**Mean nearest-neighbour distance and density in crystals that contain titanium**

Listed are 8 crystals that contain titanium with their mean nearest-neighbour distance and density, as calculated with MACE-MPA-0 in MACE. The mean atomic mass follows directly from the composition and is not a result of the calculations.

| crystal | mean nearest-neighbour distance (Å) | density (g/cm³) | mean atomic mass (u) |
|---|---|---|---|
| BaSrZrTiO6 (P4/nmm) | 2.17 | 5.5 | 46.00 |
| TiNbB2 (Amm2) | 2.12 | 6.1 | 40.60 |
| TiNbGa2 (Pmmm) | 2.77 | 7.2 | 70.05 |
| Zr2HfTiN4 (Pmm2) | 2.21 | 8.4 | 58.10 |
| TiCoSi4 (Amm2) | 2.41 | 4.8 | 36.52 |
| Sr4MgTi3O10 (I4/mmm) | 2.12 | 4.7 | 37.69 |
| Ti3In (P6_3/mmc) | 2.93 | 5.9 | 64.61 |
| Ti2Al4W3 (C222) | 2.63 | 8.9 | 83.91 |

Crystals with a higher density generally have a higher mean atomic mass. TiNbB2 departs from this: its density is higher than that of BaSrZrTiO6 (6.1 g/cm³ against 5.5 g/cm³), yet its mean atomic mass is lower (40.60 u against 46.00 u). In BaSrZrTiO6 the volume per atom is 13.83 Å³, against 11.05 Å³ in TiNbB2. This difference makes BaSrZrTiO6 less dense than TiNbB2, even though its atoms are heavier.